**Defect formation energy, maximum atomic spin moment and gap between filled and empty levels for a set of point defects in crystals that contain barium**

We calculated the defect formation energy, maximum atomic spin moment and gap between filled and empty levels of 6 point defects in crystals that contain barium with PBE, using VASP 6.6.1, and collected the results in the table below.

| crystal | crystal structure | defect | defect formation energy (eV) | max. spin moment of an atom (μB) | gap between filled and empty levels (eV) |
|---|---|---|---|---|---|
| BaSrF4 | Pmn2_1 | F vacancy (next to 3 Ba and 1 Sr), cell of 23 atoms | 6.402 | 0.067 | 0.60 |
| Ba2MgWO6 | Fm-3m | Ba vacancy, cell of 29 atoms | 8.624 | 0.185 | 0.00 |
| BaTiO3 | R3m | Ti vacancy, +1.2% biaxial strain in the (0001) plane, cell of 34 atoms | 13.520 | 0.269 | 0.00 |
| BaBe3O4 | P-62c | Be vacancy (3-fold site), cell of 63 atoms | 7.725 | 0.411 | 0.35 |
| Ba2ZrO4 | I4/mmm | Zr vacancy, cell of 34 atoms | 15.306 | 0.484 | 0.00 |
| BaPdF4 | I4/mcm | H interstitial, cell of 25 atoms | 0.467 | 0.836 | 0.50 |

Crystals with a higher defect formation energy tend to have a smaller gap between filled and empty levels, though not in every case. The trend does not hold for the F vacancy in BaSrF4 and the H interstitial in BaPdF4. The defect formation energy is 6.402 eV for the F vacancy in BaSrF4 and 0.467 eV for the H interstitial in BaPdF4, while the gap between filled and empty levels is 0.60 eV for the F vacancy in BaSrF4, which is larger than the 0.50 eV of the H interstitial in BaPdF4.